Shear modulus, density and bulk modulus of crystals of two elements

The table lists the shear modulus, density and bulk modulus of 11 crystals of two elements, calculated with PBE in CP2K. The formula alone sets the mean atomic mass, so this column is not a calculated result.

```
crystal,structure,shear modulus (GPa),mean atomic mass (u),density (g/cm³),bulk modulus (GPa)
YH3,ReO3 type,14,23,2.059,40.53
Cd3Pd,Cu3Au type,24,111,9.489,81.74
TiAl3,Cu3Au type,70,32,3.396,106.25
Ta3Nb,Fm-3m,62,159,14.491,187.53
NaCl,rock salt,15,29,2.068,23.38
Ge3Sn,P-4m2,33,84,5.167,50.76
HgS,zinc blende,15,116,7.139,50.71
SiSn3,P-4m2,26,96,4.917,42.38
VN,rock salt,160,32,6.144,314.23
PtAs2,C2/c,48,115,9.186,87.71
Hg2Pt,antifluorite,12,199,14.205,82.68
```

In general, where the density is higher, the mean atomic mass is higher too. Cd3Pd and HgS go the other way. Cd3Pd has the higher density, 9.489 g/cm³ against 7.139 g/cm³, and still its mean atomic mass is lower, 111 u against 116 u.

The crystal HgS is less dense than Cd3Pd even though its atoms are heavier. They take up more room, 27.1 Å³ per atom against 19.4 Å³, and since density is mean atomic mass divided by volume per atom, the extra room accounts for the difference. Ta3Nb tops the table in density with 14.491 g/cm³. YH3 sits at the bottom with 2.059 g/cm³. Measured volumes are usually slightly smaller than those from PBE, so the densities from PBE are usually slightly too low.